### Minimum direct gap and ionisation energy of films that contain silicon

Below are 10 films that contain silicon. For each one, the table shows the minimum direct gap and ionisation energy that come out of our PBE+D3(BJ) calculations in GPAW 26.7.0. The structures we start from come out of an earlier relaxation with PBE, not with the method used here.

```
crystal             crystal structure                    film  minimum direct gap (eV)  ionisation energy (eV)
Cd2Si2BiAs3(11-20)                  –  8 Å, Bi at the surface                    0.427                    4.41
CdSiAs2(11-20)                      –  8 Å, As at the surface                    0.528                    4.87
SiPb(11-20)                  wurtzite                   8.8 Å                    0.645                    4.52
SnSiO4(010)                      Cmmm                   6.5 Å                    1.539                    7.38
SiO2(110)                      C222_1                  13.2 Å                    1.622                    6.50
ZnSiN2(100)                    Pna2_1                   7.9 Å                    2.008                    5.56
SiC(110)                  zinc blende         7.7 Å, H-capped                    2.184                    5.11
SiS2(110)                       I-42d                   6.0 Å                    2.291                    6.75
SiGeN2O(010)                       Cc                   8.6 Å                    2.357                    6.37
SiGeO4(110)                    C222_1                  10.2 Å                    4.048                    8.32
```

Ionisation energy and minimum direct gap tend to move together here: a higher ionisation energy usually comes with a larger minimum direct gap. Compare SnSiO4(010) with SiC(110). With 7.38 eV against 5.11 eV, SnSiO4(010) has the higher ionisation energy, yet its minimum direct gap of 1.539 eV comes out smaller than the 2.184 eV we find for SiC(110). Among these crystals, 4 contain oxygen. Their ionisation energy averages 7.14 eV, compared with 5.20 eV for the others.